# Calculated degree of spin polarisation near the Fermi level and density of states near the Fermi level of crystals of four elements

The degree of spin polarisation near the Fermi level and density of states near the Fermi level of 20 crystals of four elements are given below. These values come from calculations with LDA in VASP 6.6.1. Before these calculations, all structures had been relaxed with PBE.

<table>
<tr><th>crystal</th><th>structure</th><th>degree of spin polarisation (%)</th><th>DOS within 0.2 eV of the Fermi level (states/eV per atom)</th></tr>
<tr><td>Cs2Mn3SeN2</td><td>P6/mmm</td><td>58.61</td><td>0.6</td></tr>
<tr><td>Co2NiCu4Pt</td><td>P4mm</td><td>53.67</td><td>0.8</td></tr>
<tr><td>Y4MgScFe2</td><td>R-3m</td><td>42.37</td><td>1.6</td></tr>
<tr><td>SrRu2PbO6</td><td>P4mm</td><td>10.38</td><td>0.7</td></tr>
<tr><td>MnCoCuPd</td><td>Pmm2</td><td>58.09</td><td>1.0</td></tr>
<tr><td>TiHClO</td><td>Pmm2</td><td>6.62</td><td>0.6</td></tr>
<tr><td>Mn3Ni3SbP2</td><td>P-6</td><td>61.76</td><td>0.7</td></tr>
<tr><td>Fe2RuSbO6</td><td>R3</td><td>41.18</td><td>0.6</td></tr>
<tr><td>MnFeCoNi</td><td>P4mm</td><td>58.99</td><td>1.0</td></tr>
<tr><td>FeNi2SbO6</td><td>R3</td><td>87.56</td><td>0.5</td></tr>
<tr><td>VMnB2O6</td><td>R-3</td><td>100.00</td><td>0.5</td></tr>
<tr><td>TiVPb2O6</td><td>P4/mmm</td><td>43.85</td><td>0.3</td></tr>
<tr><td>Ba2InReO6</td><td>Fm-3m</td><td>89.12</td><td>0.4</td></tr>
<tr><td>MnFeCoPt</td><td>P4mm</td><td>47.08</td><td>0.9</td></tr>
<tr><td>BaCoNiAs2</td><td>I-4m2</td><td>13.39</td><td>1.0</td></tr>
<tr><td>MnCdTeSe</td><td>P3m1</td><td>15.72</td><td>0.5</td></tr>
<tr><td>FeCoNi2B2</td><td>Fmm2</td><td>33.71</td><td>1.0</td></tr>
<tr><td>K2MoBr3Cl3</td><td>R3m</td><td>99.99</td><td>0.6</td></tr>
<tr><td>RuSnPb2O6</td><td>P4/mmm</td><td>10.85</td><td>0.4</td></tr>
<tr><td>TiCrPb2O6</td><td>P4/mmm</td><td>95.36</td><td>0.3</td></tr>
</table>

Sorting by the density of states near the Fermi level does not put the degree of spin polarisation near the Fermi level in any clear order. The two quantities appear unrelated here. Look at the column for the degree of spin polarisation near the Fermi level. Its largest entry, 100.00 %, is that of VMnB2O6. Its smallest entry, 6.62 %, is that of TiHClO.

We should keep one limit in mind. The calculations say nothing about whether each crystal can be made. Some are purely theoretical.